## Calculated effective electron mass, effective hole mass and band gap of crystals that contain aluminium

For 13 crystals that contain aluminium, we calculated the effective electron mass, effective hole mass and band gap with MS2 in GPAW, and the results are collected in the table below. For the geometries, we relied on an earlier relaxation with PBEsol. Unlike the other columns, the mean atomic mass is obtained from the formula rather than from the calculations.

```
crystal            electron mass (mₑ)  hole mass (mₑ)  mean atomic mass (u)  band gap (eV)
GaAlSb2 (P3m1)                   0.06           0.132                 85.06          0.493
AlBBiAs (R3m)                    0.07           0.118                 80.42          0.600
AlInAsP (Pmm2)                   0.30           0.231                 61.92          1.375
GaAlAs2 (P3m1)                   0.09           0.207                 61.64          1.168
Al5InAs6 (P3m1)                  0.33           0.293                 58.27          1.185
Al3SbAsP (P3m1)                  0.34           0.288                 51.43          0.822
Al3As2P (P3m1)                   0.33           0.320                 43.63          1.730
Al2AsP (R3m)                     0.32           0.325                 39.96          1.730
GaAlP2 (P3m1)                    0.29           0.349                 39.66          1.921
ScAlInN3 (P3m1)                  0.55           0.700                 38.13          2.049
Al3AsP2 (P3m1)                   0.33           0.355                 36.30          1.699
GaAlN2 (P3m1)                    0.23           0.637                 31.18          3.086
MgZnAl4O8 (F-43m)                0.36           1.062                 23.26          4.732
```

Among the crystals listed, the largest effective electron mass is found for ScAlInN3, at 0.55 mₑ, while GaAlSb2 has the smallest, at 0.06 mₑ. With few exceptions, the effective hole mass is larger where the effective electron mass is larger. Exceptions do occur. Al3SbAsP has a larger effective electron mass than GaAlN2 (0.34 mₑ against 0.23 mₑ), yet its effective hole mass is smaller (0.288 mₑ against 0.637 mₑ). In Al5InAs6 and GaAlP2 we find one more exception: Al5InAs6 has the larger effective electron mass (0.33 mₑ vs. 0.29 mₑ), while its effective hole mass is smaller (0.293 mₑ vs. 0.349 mₑ). For GaAlN2 0.23 mₑ, GaAlP2 0.29 mₑ, GaAlAs2 0.09 mₑ, GaAlSb2 0.06 mₑ, the steps down the group change the effective electron mass in both directions. Averaged over the 4 crystals that contain gallium, the effective electron mass is 0.17 mₑ. The remaining ones average 0.33 mₑ.